**Calculated refractive index and band gap of crystals of four elements**

The table lists the refractive index and band gap of 6 crystals of four elements. All values were calculated with r2SCAN+D3(BJ)-ATM in the unnamed code. Relaxation of the structures was done earlier, using r2SCAN.

| crystal | structure | long-wavelength refractive index | band gap (eV) |
|---|---|---|---|
| Ac2AsH2Br | P-3m1 | 2.60 | 1.861 |
| Ga2TeSeS | Cc | 2.46 | 2.255 |
| Mg2SiSnN4 | P2_1 | 2.19 | 2.786 |
| NaZr2BiO6 | R3 | 2.18 | 3.707 |
| Ti2SiGeO8 | C2 | 1.60 | 4.579 |
| Ac2BrClO2 | P4mm | 1.98 | 4.846 |

- At one end of the band gap column stands Ac2BrClO2 with 4.846 eV. At the other end stands Ac2AsH2Br with 1.861 eV.
- The band gap mostly runs against the refractive index. A higher refractive index usually comes with a smaller band gap.
- Compare Ac2BrClO2 with Ti2SiGeO8. With 1.98 against 1.60, Ac2BrClO2 has the higher refractive index. Its band gap, however, is larger, at 4.846 eV against 4.579 eV.
- Of the crystals listed, 3 contain oxygen. Their mean band gap is 4.377 eV, while the remaining crystals average 2.301 eV.